# Computed net spin moment per atom and density of states near the Fermi level of crystals that contain manganese

The table lists the net spin moment per atom and density of states near the Fermi level of 12 crystals that contain manganese, calculated with LDA in SIESTA. Prior to these calculations, the structures were relaxed with PBE. Values of the mean atomic mass were taken from the formula of each crystal rather than from the calculations.

| crystal | net moment per atom (μB) | DOS within 0.2 eV of the Fermi level (states/eV per atom) | mean atomic mass (u) |
|---|---|---|---|
| MnB (Pnma) | 0.8 | 0.7 | 33 |
| Mn2AlC2 (Cmmm) | 0.0 | 0.8 | 32 |
| Mn3CoN (R3m) | 0.0 | 1.5 | 48 |
| MnFe2CoNi2 (P2/m) | 1.9 | 0.9 | 57 |
| Mn3GaN (Pm-3m) | 0.6 | 0.7 | 50 |
| Sc3MnBC3 (Cm) | 0.2 | 0.6 | 30 |
| Mn2GaAg4Si (R-3m) | 1.0 | 0.3 | 80 |
| Mn2AlB2 (Cmmm) | 0.1 | 0.6 | 32 |
| MnNi2Sn (Heusler) | 1.0 | 0.7 | 73 |
| MnAlNi (P6_3/mmc) | 1.0 | 0.7 | 47 |
| MnFeNi6 (P4/mmm) | 1.2 | 0.8 | 58 |
| Mn2Au (I4/mmm) | 2.3 | 0.8 | 102 |

The 4 crystals that contain nickel had a mean net spin moment per atom of 1.3 μB, compared with 0.6 μB for the others. Across the table, the net spin moment per atom and the mean atomic mass mostly increased together. The comparison of MnFe2CoNi2 with Mn2GaAg4Si ran counter to this: a net spin moment per atom of 1.9 μB against 1.0 μB came with a mean atomic mass of 57 u against 80 u, so the mean atomic mass of MnFe2CoNi2 was lower.